Change in volume per atom, maximum atomic spin moment and substitution energy of point defects in crystals that contain nitrogen

This table contains 8 point defects in crystals that contain nitrogen. Their change in volume per atom, maximum atomic spin moment and substitution energy were not taken from experiment but calculated with r2SCAN in the unnamed code.

```
crystal    crystal structure                      defect  change in volume (%)  max. spin moment of an atom (μB)  substitution energy (eV)
MgCN2                   R-3m  Sb-doped, cell of 64 atoms                  3.18                               0.3                       6.7
BN                  wurtzite  Cl-doped, cell of 72 atoms                  2.37                               0.2                      13.7
Sr3MnN3               P6_3/m   S-doped, cell of 28 atoms                  4.40                               1.9                      -0.9
Si2N2O                Cmc2_1   H-doped, cell of 60 atoms                  0.78                               0.1                       7.0
Al6As3P2N               P31m  Er-doped, cell of 36 atoms                  2.00                               2.9                      -0.9
Ge3N4                 P6_3/m  Au-doped, cell of 42 atoms                  0.44                               0.3                       7.2
Mn3N2                 I4/mmm   C-doped, cell of 40 atoms                 -0.35                               3.5                       1.6
CN                      Pnnm  Se-doped, cell of 64 atoms                  3.54                               0.3                       9.2
```

For most crystals in the table, a higher substitution energy is accompanied by a smaller maximum atomic spin moment. One deviation is found for Se-doped CN and H-doped Si2N2O. The substitution energy is 9.2 eV for Se-doped CN and 7.0 eV for H-doped Si2N2O, while the maximum atomic spin moment is 0.3 μB and 0.1 μB, so the maximum atomic spin moment of Se-doped CN is larger despite its higher substitution energy. Among the listed crystals, the maximum atomic spin moment of C-doped Mn3N2 is largest and that of H-doped Si2N2O is smallest, with 3.5 μB and 0.1 μB respectively.